Young's modulus, elastic constant C33 and elastic constant C44 of crystals of three elements

Here are 10 crystals of three elements with their Young's modulus, elastic constant C33 and elastic constant C44, all calculated with PET-OMat-S in UPET 0.3.1.

| crystal | Young's modulus (GPa) | C33 (GPa) | C44 (GPa) |
|---|---|---|---|
| SiPb3Se (P3m1) | 25.40 | 31.6 | 7 |
| AlSb2P3 (I-4m2) | 30.21 | 142.0 | 4 |
| CuPtTe2 (P4/mmm) | 52.03 | 177.7 | 9 |
| Hf2CrN3 (P-3m1) | 361.52 | 343.9 | 168 |
| Al5As3P2 (R3m) | 106.75 | 147.5 | 38 |
| Li3VO4 (I-42m) | 96.83 | 99.9 | 51 |
| InPd2Sb (P4/mmm) | 38.76 | 114.8 | 23 |
| Ni3RuSi2 (P-3m1) | 181.55 | 339.5 | 67 |
| Zn3TeS2 (I-4m2) | 69.08 | 78.5 | 33 |
| AlCu2Ru (R-3m) | 121.33 | 328.9 | 33 |

AlSb2P3 has the lowest elastic constant C44, 4 GPa, and Hf2CrN3 the highest, 168 GPa. On the whole, the Young's modulus rises with the elastic constant C44: where the elastic constant C44 is higher, the Young's modulus tends to be higher too. Against this tendency, Li3VO4 has a higher elastic constant C44 than AlCu2Ru (51 GPa against 33 GPa) and yet a lower Young's modulus (96.83 GPa against 121.33 GPa).